Crystals that contain magnesium: Young's modulus, density and Debye temperature

For 9 crystals that contain magnesium, the Young's modulus, density and Debye temperature were calculated in MACE 0.3.16 at the MACE-MPA-0 level and are listed in the table.

```
crystal	Young's modulus (GPa)	density (g/cm³)	elastic Debye temperature (K)
MgAgAsS3 (Cc)	36.40	3.641	228
MgSnAsP (R3m)	37.63	3.832	212
Mg3Zn3TeSe3S2 (Pm)	50.81	3.832	254
Li2LuMg (Heusler)	39.40	3.978	231
BaLi2MgAsPO8 (P3)	126.10	4.036	510
MgZr4O8 (R-3m)	111.71	4.694	414
MgGa2O4 (R3m)	193.10	5.075	579
Mg2Pb3SeS4 (R3m)	68.44	6.081	241
LiMgOs2O6 (R32)	147.99	8.118	398
```

The density mostly follows the Young's modulus. A crystal whose Young's modulus is higher usually also has a higher density. An exception appears with BaLi2MgAsPO8, whose Young's modulus of 126.10 GPa exceeds that of Mg2Pb3SeS4 (68.44 GPa). Its density, 4.036 g/cm³, is nevertheless lower than that of Mg2Pb3SeS4, 6.081 g/cm³. Across the table the density ranges from 3.641 g/cm³ for MgAgAsS3 to 8.118 g/cm³ for LiMgOs2O6.